The following 16 germanium-doped crystals are shown with distance to the site's neighbours and density of states near the Fermi level. The calculations used PBE and were run in the unnamed plane-wave code.

```
crystal     crystal structure                      defect  mean distance to neighbours (Å)  DOS within 0.4 eV of the Fermi level (states/eV per atom)
Ca3TiBi2C               P-6m2  Ge-doped, cell of 28 atoms                             3.46                                                        0.7
La2FeCoSi2              P-4m2  Ge-doped, cell of 24 atoms                             2.41                                                        0.7
Hf6NiSb2                P-62m  Ge-doped, cell of 27 atoms                             2.91                                                        0.7
SrPtAs               P6_3/mmc  Ge-doped, cell of 24 atoms                             2.43                                                        0.5
LuRu2Si2               I4/mmm  Ge-doped, cell of 25 atoms                             2.45                                                        0.5
ScZnSi                  P-6m2  Ge-doped, cell of 36 atoms                             2.46                                                        0.4
TiAl10Mo                  R-3  Ge-doped, cell of 48 atoms                             2.84                                                        0.4
ZrSi2                    Fddd  Ge-doped, cell of 36 atoms                             3.00                                                        0.4
HfNbAlC                 P-3m1  Ge-doped, cell of 32 atoms                             3.05                                                        0.3
Al5Mo                    R-3c  Ge-doped, cell of 36 atoms                             2.81                                                        0.3
AlIn4Sb3N2                R3m  Ge-doped, cell of 30 atoms                             2.66                                                        0.3
GaInSbP                   R3m  Ge-doped, cell of 28 atoms                             2.73                                                        0.2
Li5Al4                   C2/m  Ge-doped, cell of 72 atoms                             2.93                                                        0.2
GaInSbAs                  R3m  Ge-doped, cell of 28 atoms                             2.58                                                        0.2
AlGaInBSb4                 Cm  Ge-doped, cell of 32 atoms                             2.76                                                        0.2
Al2In6AsN7                 Cm  Ge-doped, cell of 32 atoms                             1.94                                                        0.1
```

No clear link between distance to the site's neighbours and density of states near the Fermi level appears in these data. Ge-doped Hf6NiSb2 and Ge-doped Li5Al4 nearly match in distance to the site's neighbours, at 2.91 Å and 2.93 Å. They differ clearly in density of states near the Fermi level, at 0.7 states/eV per atom and 0.2 states/eV per atom. Averaged over the 3 crystals that contain arsenic, the distance to the site's neighbours is 2.32 Å. For the others it is 2.81 Å.